## Hafnium vacancies: maximum gap near the Fermi level and maximum shift of a host atom

This table covers 8 hafnium vacancies. For each, it gives the maximum gap near the Fermi level and maximum shift of a host atom. We calculated them with PBE+D3(BJ) in VASP.

\begin{tabular}{lrrrr}
\hline
crystal & crystal structure & defect & max. gap near the Fermi level (eV) & max. shift of a host atom (Å) \\
\hline
ZrHf2Se3S3 & P3m1 & Hf vacancy (site 2 of 2), cell of 35 atoms & 0.3 & 1.06 \\
Hf4Se7S & Cm & Hf vacancy (site 3 of 4), cell of 23 atoms & 0.4 & 0.85 \\
ZrHf3SeS7 & Cm & Hf vacancy (site 3 of 3), cell of 23 atoms & 0.6 & 0.90 \\
HfSe2 & CdI2 type & Hf vacancy, −1.5\% biaxial strain in the (0001) plane, cell of 26 atoms & 0.3 & 0.05 \\
Zr2Hf3S10 & P-3m1 & Hf vacancy (site 2 of 2), cell of 44 atoms & 0.6 & 0.95 \\
Hf3SeS5 & Cm & Hf vacancy (next to 4 S and 2 Se), cell of 26 atoms & 1.0 & 1.01 \\
ZrHfSeS3 & P3m1 & Hf vacancy (next to 6 S), cell of 35 atoms & 0.4 & 0.94 \\
HfNCl & R-3m & Hf vacancy, cell of 23 atoms & 2.1 & 0.15 \\
\hline
\end{tabular}

In this set, the maximum gap near the Fermi level does not follow the maximum shift of a host atom in any clear way.